Minimum direct gap and formation energy across crystals of four elements

This table gives minimum direct gap and formation energy for 14 crystals of four elements. Calculations done in the unnamed code at the PBE level. Mean atomic mass was taken from the chemical formula. No calculation involved.

| crystal | structure | minimum direct gap (eV) | mean atomic mass (u) | formation energy (eV/atom) |
|---|---|---|---|---|
| TaNb2VO10 | Amm2 | 1.972 | 41.26 | -2.5559 |
| NaMg2Ta3O10 | P4/mmm | 2.218 | 48.40 | -2.4818 |
| ZrHfSn2O6 | P4/mmm | 1.785 | 60.31 | -2.3316 |
| Ta2NbSbO10 | Amm2 | 2.864 | 52.61 | -2.3267 |
| KTi2BiO6 | Fm-3m | 1.647 | 43.98 | -2.3189 |
| Cd2SiSnO6 | R3 | 1.555 | 46.76 | -1.6532 |
| YSc4GaN6 | C2 | 1.343 | 35.21 | -1.4666 |
| KSn2BiO6 | Fm-3m | 1.207 | 58.15 | -1.3312 |
| Tl2Cd2I3Cl3 | P-4m2 | 1.485 | 112.06 | -0.8461 |
| Mg2ZnSi3N6 | Cm | 1.190 | 23.52 | -0.6867 |
| Cd7HgSe2S6 | Cm | 0.619 | 83.61 | -0.5855 |
| AlGaIn2P4 | P3m1 | 0.678 | 56.28 | -0.3475 |
| AlGa3B2P6 | Cm | 1.453 | 36.97 | -0.2845 |
| Bi2Sb2Te5Se | Cm | 0.439 | 137.85 | -0.1997 |

Formation energy runs from -2.5559 eV/atom for TaNb2VO10 up to -0.1997 eV/atom for Bi2Sb2Te5Se. Formation energy and minimum direct gap tend to move in opposite directions here. There are exceptions. Not all pairs follow. For AlGa3B2P6, formation energy is -0.2845 eV/atom and minimum direct gap is 1.453 eV. For Mg2ZnSi3N6, formation energy is -0.6867 eV/atom and minimum direct gap is 1.190 eV. So the higher formation energy comes with the larger minimum direct gap here. Ta2NbSbO10 and TaNb2VO10 are another exception. Ta2NbSbO10 has the higher formation energy (-2.3267 eV/atom against -2.5559 eV/atom), but its minimum direct gap is larger (2.864 eV against 1.972 eV). Of these crystals, 7 contain oxygen. Their formation energies average -2.1428 eV/atom, against -0.6309 eV/atom for the others. Similar formation energy, different minimum direct gap: ZrHfSn2O6 (-2.3316 eV/atom, 1.785 eV) and Ta2NbSbO10 (-2.3267 eV/atom, 2.864 eV).

A calculation like this does not prove a crystal can be made. Some entries here are paper crystals only.